### Table of density of states near the Fermi level, degree of spin polarisation near the Fermi level and maximum atomic spin moment for crystals of two elements

Using Elk 10.4.9 with revPBE, density of states near the Fermi level, degree of spin polarisation near the Fermi level and maximum atomic spin moment were calculated for 6 crystals of two elements. The table gives the results. Before these calculations, all structures had been relaxed using PBEsol.

| crystal | DOS within 0.2 eV of the Fermi level (states/eV per atom) | degree of spin polarisation (%) | max. spin moment of an atom (μB) |
|---|---|---|---|
| NiPt (P4/mmm) | 1.48 | 43.34 | 0.7 |
| FeNi (P4/mmm) | 0.62 | 31.77 | 2.6 |
| MnNi (CsCl type) | 0.75 | 64.95 | 3.4 |
| CoSi (CsCl type) | 0.85 | 57.26 | 0.5 |
| CoRh (R-3m) | 1.46 | 23.43 | 1.9 |
| CoAg (R-3m) | 0.99 | 70.86 | 1.8 |

Plotted against each other, degree of spin polarisation near the Fermi level and density of states near the Fermi level show no clear pattern for these crystals. Of all entries, CoAg has the highest degree of spin polarisation near the Fermi level (70.86 %) and CoRh the lowest (23.43 %).